For 10 boron interstitials I calculated the defect formation energy and density of states near the Fermi level with PBE, using SIESTA 5.4.2, and collected the results in the table below.

| crystal | crystal structure | defect | defect formation energy (eV) | DOS within 0.4 eV of the Fermi level (states/eV per atom) |
|---|---|---|---|---|
| Ti8C5 | R-3m | B interstitial, cell of 27 atoms | −0.50 | 0.48 |
| IrO2 | P4_2/mnm | B interstitial, cell of 25 atoms | 0.18 | 0.42 |
| TaNbN | P31m | B interstitial, cell of 28 atoms | 0.64 | 0.46 |
| Al4Cu3 | C2/m | B interstitial, cell of 36 atoms | 0.75 | 0.32 |
| TiSi | Pnma | B interstitial, cell of 33 atoms | 1.33 | 0.44 |
| TaMoN | P4/nmm | B interstitial, cell of 25 atoms | 1.97 | 0.32 |
| PtSb | NiAs type | B interstitial, cell of 33 atoms | 2.34 | 0.46 |
| Sb | R-3m | B interstitial, cell of 33 atoms | 2.78 | 0.33 |
| LiBC5 | Amm2 | B interstitial, cell of 29 atoms | 3.86 | 0.09 |
| NbN | WC type | B interstitial, cell of 37 atoms | 4.34 | 0.20 |

Of all the entries, the B interstitial in Ti8C5 has the lowest defect formation energy (−0.50 eV), while the B interstitial in NbN has the highest (4.34 eV). Looking down the columns, crystals with a higher defect formation energy usually show a lower density of states near the Fermi level. For the B interstitial in PtSb and the B interstitial in Al4Cu3, the defect formation energy is 2.34 eV and 0.75 eV, and the density of states near the Fermi level is 0.46 states/eV per atom and 0.32 states/eV per atom. Here the crystal with the higher defect formation energy has the higher density of states near the Fermi level, against the tendency.